Listed below are 14 films with (111) faces together with their density of states near the Fermi level and mean nearest-neighbour distance. The values come from PBE calculations performed in GPAW.

```
crystal     crystal structure                     film  DOS within 0.2 eV of the Fermi level (states/eV per atom)  mean nearest-neighbour distance (Å)
Nb(111)                   bcc                    6.7 Å                                                       1.08                               2.6825
Zr3Al(111)                  –   8 Å, Al at the surface                                                       1.81                               3.0162
TaCo3(111)         Cu3Au type                   10.5 Å                                                       1.44                               2.5233
K(111)                    bcc                   10.6 Å                                                       0.98                               4.4688
Ta(111)                   bcc                    9.6 Å                                                       1.26                               2.7310
Be2B(111)        antifluorite                   10.6 Å                                                       0.32                               1.9520
LiZn(111)               Fd-3m                   14.2 Å                                                       0.34                               2.6293
Zr(111)                   fcc                   10.3 Å                                                       1.71                               3.0809
ZnPt3(111)         Cu3Au type                    4.5 Å                                                       1.15                               2.7269
Cu(111)                   fcc                    4.2 Å                                                       0.35                               2.5711
NbMo6(111)                  –  13 Å, Nb at the surface                                                       0.96                               2.6416
Ti3Ag(111)         Cu3Au type                    9.5 Å                                                       1.68                               2.8287
Pt(111)                   fcc                    9.2 Å                                                       1.93                               2.7980
CuPd(111)                   –   8 Å, Pd at the surface                                                       0.44                               2.5661
```

The densities of states near the Fermi level and mean nearest-neighbour distances broadly follow each other: where the density of states near the Fermi level is higher, the mean nearest-neighbour distance is mostly larger too. One departure concerns TaCo3(111) and K(111). The density of states near the Fermi level is 1.44 states/eV per atom for TaCo3(111) and 0.98 states/eV per atom for K(111), while the mean nearest-neighbour distance is 2.5233 Å and 4.4688 Å respectively, so the mean nearest-neighbour distance of TaCo3(111) is smaller despite the higher density of states near the Fermi level. Among the crystals listed, Pt(111) has the highest density of states near the Fermi level, at 1.93 states/eV per atom, while Be2B(111) has the lowest, at 0.32 states/eV per atom.